# Crystals with the wurtzite structure and their calculated lattice parameter c and maximum zone-centre phonon frequency without LO shift

Calculated values of the lattice parameter c and maximum zone-centre phonon frequency without LO shift are reported for 8 crystals with the wurtzite structure. The unnamed code was used throughout, with r2SCAN+D4 as the method.

| crystal | c (Å) | max. phonon at Γ, no LO shift (cm⁻¹) |
|---|---|---|
| AlN | 4.96 | 746 |
| MgO | 5.01 | 542 |
| InP | 6.82 | 337 |
| ZnS | 6.22 | 345 |
| SiC | 5.04 | 852 |
| GaN | 5.17 | 706 |
| BN | 4.20 | 1149 |
| CdS | 6.74 | 300 |

On the whole, crystals with a higher maximum zone-centre phonon frequency without LO shift are found to have a smaller lattice parameter c. An exception is found for InP and CdS. The maximum zone-centre phonon frequency without LO shift of InP is higher (337 cm⁻¹ against 300 cm⁻¹), yet its lattice parameter c is larger (6.82 Å against 6.74 Å). Averaged over the 3 crystals that contain nitrogen, the lattice parameter c is 4.78 Å. For the rest of the table, the average is 5.97 Å. The lattice parameter c ranges from 4.20 Å for BN to 6.82 Å for InP. The lattice parameter c rises consistently along the series BN 4.20 Å, AlN 4.96 Å, GaN 5.17 Å, in which one element is exchanged for the one below it in the same group.